For 6 crystals of space group Pnma that contain arsenic we list here the band gap and formation energy, which were obtained from calculations with PBE, carried out in CP2K. The mean atomic mass in the table is not a result of the calculations but follows directly from the chemical formula.

| crystal | band gap (eV) | mean atomic mass (u) | formation energy (eV/atom) |
|---|---|---|---|
| GeAs2S4 | 0.72 | 50 | -0.1685 |
| SnAs2S4 | 0.68 | 57 | -0.2145 |
| CoPdAs | 0.00 | 80 | -0.2277 |
| PbAs2S4 | 0.76 | 69 | -0.2520 |
| ZrAs2 | 0.00 | 80 | -0.8774 |
| Ca3AsN | 0.88 | 42 | -1.0875 |

The band gap broadly moves against the mean atomic mass, so that crystals whose mean atomic mass is higher tend to have a band gap that is smaller. Compare PbAs2S4 and GeAs2S4. Although the mean atomic mass of PbAs2S4 is higher (69 u against 50 u), its band gap (0.76 eV) is larger than the 0.72 eV of GeAs2S4. Where a single element is replaced by the next one down its group, the band gap goes up at some steps and down at others, as the series GeAs2S4 0.72 eV, SnAs2S4 0.68 eV, PbAs2S4 0.76 eV shows.

Measured band gaps are usually larger than those calculated with PBE.